The mean nearest-neighbour distance, density and formation energy of crystals that contain aluminium

The table below lists the mean nearest-neighbour distance, density and formation energy of 13 crystals that contain aluminium, calculated with PBE in VASP 6.6.1. The mean atomic mass requires no calculation, since it is determined by the formula alone.

\begin{tabular}{lrrrr}
\hline
crystal & mean nearest-neighbour distance (Å) & density (g/cm³) & mean atomic mass (u) & formation energy (eV/atom) \\
\hline
Mg10Al3Tl (Cm) & 2.90 & 2.8 & 37.7 & 0.0002 \\
Nb3AlC2 (P6\_3/mmc) & 2.31 & 6.8 & 55.0 & -0.6286 \\
ScAl4Ga2InN8 (I4mm) & 2.02 & 5.4 & 32.5 & -0.6877 \\
Al2Ga2P3N (Fmm2) & 2.13 & 3.5 & 37.5 & -0.5223 \\
YTi2Al3O9 (Cmmm) & 1.90 & 4.5 & 27.3 & -2.6029 \\
TiAl3 (Cu3Au type) & 2.81 & 3.4 & 32.2 & -0.3759 \\
Mn6AlGaC2 (P4/mmm) & 2.06 & 6.8 & 45.0 & -0.2018 \\
Al4SbAs3 (R3m) & 2.50 & 3.8 & 56.8 & -0.3775 \\
BeAl2P2S (P-6m2) & 2.25 & 2.3 & 26.2 & -0.3076 \\
SrHfAl6O12 (C2) & 1.81 & 4.0 & 31.0 & -2.9670 \\
YSc4Al2N7 (R3m) & 2.21 & 4.5 & 30.1 & -1.5814 \\
AlInCo2Cu2 (P3m1) & 2.55 & 7.6 & 64.5 & 0.2321 \\
Al5Sb3AsP (P1) & 2.51 & 3.8 & 60.6 & -0.2972 \\
\hline
\end{tabular}

- Crystals with a higher formation energy tend to have a larger mean nearest-neighbour distance as well.
- One counterexample is Mn6AlGaC2, whose formation energy of -0.2018 eV/atom is higher than that of Nb3AlC2 (-0.6286 eV/atom). Its mean nearest-neighbour distance of 2.06 Å is nevertheless smaller than the 2.31 Å found for Nb3AlC2.
- Likewise, BeAl2P2S has a higher formation energy than Al4SbAs3 (-0.3076 eV/atom versus -0.3775 eV/atom), while its mean nearest-neighbour distance is smaller, at 2.25 Å against 2.50 Å.
- Of all entries, Mg10Al3Tl shows the largest mean nearest-neighbour distance and SrHfAl6O12 the smallest, with values of 2.90 Å and 1.81 Å.

These calculations leave open whether every crystal listed can be made, and several exist only on paper.